Comparing Debye temperature, formation energy, Poisson's ratio and longitudinal speed of sound across crystals of three elements

For 15 crystals of three elements, the Debye temperature, formation energy, Poisson's ratio and longitudinal speed of sound were calculated with PBEsol. The calculations were done in the unnamed plane-wave code. The table shows the results.

| crystal | structure | elastic Debye temperature (K) | formation energy (eV/atom) | Poisson's ratio | longitudinal speed of sound (km/s) |
|---|---|---|---|---|---|
| K2SeBr6 | Fm-3m | 147 | −1.056 | 0.2910 | 2.55 |
| TlAgSe2 | I-42d | 151 | −0.148 | 0.3808 | 3.12 |
| K3I2Cl | P-3m1 | 153 | −1.738 | 0.2794 | 2.82 |
| Ga2InSb3 | C222 | 226 | −0.093 | 0.2729 | 3.82 |
| La2SbTe3 | P4/nmm | 228 | −1.357 | 0.2709 | 3.83 |
| PdPt3Se8 | R-3 | 239 | −0.257 | 0.3716 | 4.21 |
| BaReF6 | R-3m | 259 | −2.783 | 0.3208 | 3.70 |
| Cd4S3O | Pm-3m | 313 | −0.568 | 0.3127 | 4.73 |
| Ti3Co4Cu | R-3m | 330 | −0.360 | 0.4116 | 5.77 |
| TiAlPt2 | P4/mmm | 337 | −0.978 | 0.3315 | 4.90 |
| Al2RhIr | P4/mmm | 437 | −1.012 | 0.3005 | 5.82 |
| Hf3VN4 | Pm-3m | 561 | −1.655 | 0.2375 | 6.42 |
| Ta3NbC4 | P4/mmm | 607 | −0.675 | 0.2375 | 6.96 |
| ScInN2 | P4/nmm | 624 | −0.917 | 0.2402 | 7.37 |
| TiNb2N3 | Cmcm | 769 | −1.482 | 0.2541 | 8.75 |

TiNb2N3 has a longitudinal speed of sound of 8.75 km/s. This is the highest longitudinal speed of sound in the table. K2SeBr6 has the lowest longitudinal speed of sound, at 2.55 km/s. When the Debye temperature is higher, the longitudinal speed of sound is usually higher too. One exception can be seen when BaReF6 is compared with La2SbTe3. BaReF6 has the higher Debye temperature, 259 K against 228 K. But its longitudinal speed of sound is lower, 3.70 km/s against 3.83 km/s. Of the crystals in the table, 3 contain nitrogen. Their mean longitudinal speed of sound is 7.51 km/s. The mean longitudinal speed of sound of all others is 4.35 km/s.